### Point defects in crystals that contain carbon: change in volume per atom, distance to the site's neighbours and substitution energy

Listed below are 7 point defects in crystals that contain carbon with their change in volume per atom, distance to the site's neighbours and substitution energy. These are calculated values, obtained with PET-OMAD-S in UPET 0.3.1.

<table>
<tr><th>crystal</th><th>crystal structure</th><th>defect</th><th>change in volume (%)</th><th>mean distance to neighbours (Å)</th><th>substitution energy (eV)</th></tr>
<tr><td>ZrTiCN</td><td>R3m</td><td>Si-doped, cell of 28 atoms</td><td>3.94</td><td>2.416</td><td>3.1</td></tr>
<tr><td>Ti4Al2CN</td><td>P-3m1</td><td>Sn-doped, cell of 32 atoms</td><td>0.83</td><td>2.942</td><td>-0.2</td></tr>
<tr><td>ZrVC2</td><td>P4/mmm</td><td>B-doped, cell of 32 atoms</td><td>0.44</td><td>2.256</td><td>0.1</td></tr>
<tr><td>ScTaC2</td><td>R-3m</td><td>W-doped, cell of 28 atoms</td><td>-0.83</td><td>2.182</td><td>1.1</td></tr>
<tr><td>Ge4SnC</td><td>P3m1</td><td>In-doped, cell of 24 atoms</td><td>-1.01</td><td>2.578</td><td>0.0</td></tr>
<tr><td>Sc6AlInC2</td><td>P4/mmm</td><td>W-doped, cell of 30 atoms</td><td>-2.01</td><td>2.107</td><td>1.6</td></tr>
<tr><td>Si3GeC2</td><td>Pmm2</td><td>B-doped, cell of 24 atoms</td><td>-3.32</td><td>1.718</td><td>0.1</td></tr>
</table>

There is a general tendency for the change in volume per atom to be larger where the distance to the site's neighbours is larger. For In-doped Ge4SnC and B-doped ZrVC2 the tendency is reversed. The distance to the site's neighbours is 2.578 Å for In-doped Ge4SnC and 2.256 Å for B-doped ZrVC2, while the change in volume per atom is -1.01 % and 0.44 %, so that the change in volume per atom of In-doped Ge4SnC is smaller despite its larger distance to the site's neighbours. At 2.942 Å, the distance to the site's neighbours of Sn-doped Ti4Al2CN is the largest in the table. That of B-doped Si3GeC2, at 1.718 Å, is the smallest. The defects are neutral, and their energies refer to atoms exchanged with the pure elements.